**Computed band gap and effective electron mass for crystals of space group Cm**

With PW91 in SIESTA 5.4.2, the band gap and effective electron mass were calculated for 14 crystals of space group Cm, and the table collects the results. The crystal structures had been relaxed beforehand with PBE. No calculation is needed for the mean atomic mass, which follows from the formula. Band gaps calculated with PW91 are usually smaller than measured ones.

```
crystal,band gap (eV),mean atomic mass (u),electron mass (mₑ)
ScGa3In2N6,1.047,47.3,0.14
AlInO3,1.511,38.0,0.25
In2Cd3GeO8,0.296,54.8,0.12
Al6Sb3AsP2,0.444,55.3,0.14
Al3Ga2Sb3As2,0.393,73.6,0.05
ScAl3In2N6,1.762,36.6,0.24
AlGa2As3,0.564,65.2,0.04
Ga3InO6,1.544,42.0,0.20
AlGa4As5,0.455,68.0,0.03
Si3Sn2C5,1.098,38.2,0.30
ZnSn2PbO6,1.949,60.6,0.43
Al6Sb3As2P,0.462,59.0,0.12
ScAl2GaIn2N6,1.522,40.2,0.21
ScAlGa2In2N6,1.267,43.8,0.17
```

Crystals with a larger band gap tend to have a larger effective electron mass as well. The tendency does not hold for Ga3InO6 and Si3Sn2C5: the band gap of Ga3InO6 is larger (1.544 eV against 1.098 eV), but its effective electron mass, 0.20 mₑ, is smaller than that of Si3Sn2C5, 0.30 mₑ. Also contrary to the tendency, AlGa2As3 has a larger band gap than Al6Sb3AsP2, 0.564 eV compared with 0.444 eV, while its effective electron mass, at 0.04 mₑ, is smaller than the 0.14 mₑ found for Al6Sb3AsP2. In the table, the largest effective electron mass belongs to ZnSn2PbO6 (0.43 mₑ) and the smallest effective electron mass to AlGa4As5 (0.03 mₑ).